Films with (010) faces that contain oxygen: ionisation energy, electron affinity and minimum direct gap

Below are the ionisation energy, electron affinity and minimum direct gap of 8 films with (010) faces that contain oxygen, all computed with PBE0@PBE using GPAW. Before these calculations, the crystal structures had been relaxed with PBE.

| crystal | crystal structure | film | ionisation energy (eV) | electron affinity (eV) | minimum direct gap (eV) |
|---|---|---|---|---|---|
| Li3Zn2SbO6(010) | C2/m | 9.2 Å | 7.532 | 2.71 | 4.9 |
| TaAlO4(010) | Pbcn | 17.1 Å | 8.645 | 2.77 | 5.9 |
| ZrO2(010) | P2_1/c | 10.5 Å | 5.218 | 0.98 | 4.2 |
| Mg2ZnO3(010) | Immm | 4.3 Å | 6.846 | 2.19 | 4.7 |
| YTaO4(010) | P2/c | 5.5 Å | 9.267 | 1.95 | 7.3 |
| ZrHfO4(010) | P2_1/c | 9.8 Å | 9.249 | 2.52 | 6.7 |
| TaNbO5(010) | Cm | 7.7 Å | 8.098 | 3.05 | 5.7 |
| YNbO4(010) | C2/c | 16.6 Å | 8.745 | 2.63 | 6.2 |

No clear trend connects minimum direct gap with electron affinity in this table. TaNbO5(010) tops the table in electron affinity with 3.05 eV, while ZrO2(010) is at the bottom with 0.98 eV.